Calculated electron affinity, band gap and mean nearest-neighbour distance of films with (110) faces

This page collects calculated electron affinity, band gap and mean nearest-neighbour distance for 6 films with (110) faces. The calculations used PBE as implemented in Quantum ESPRESSO.

| crystal | crystal structure | film | electron affinity (eV) | band gap (eV) | mean nearest-neighbour distance (Å) |
|---|---|---|---|---|---|
| SrTe(110) | rock salt | 7.1 Å | 2.8 | 1.0 | 3.303 |
| CdTe(110) | – | 12 Å, Te at the surface | 4.0 | 1.2 | 2.828 |
| CuBr(110) | zinc blende | 4.0 Å | 3.3 | 1.4 | 2.378 |
| CdSe(110) | zinc blende | 6.6 Å | 4.2 | 1.4 | 2.634 |
| SiS2(110) | I-42d | 12.0 Å | 4.3 | 2.5 | 2.105 |
| Ta2O5(110) | Cmmm | 7.4 Å | 3.9 | 2.8 | 1.886 |

There is a general tendency for the mean nearest-neighbour distance to be smaller in crystals where the band gap is larger. Ta2O5(110) has the largest band gap, at 2.8 eV. SrTe(110) has the smallest, at 1.0 eV.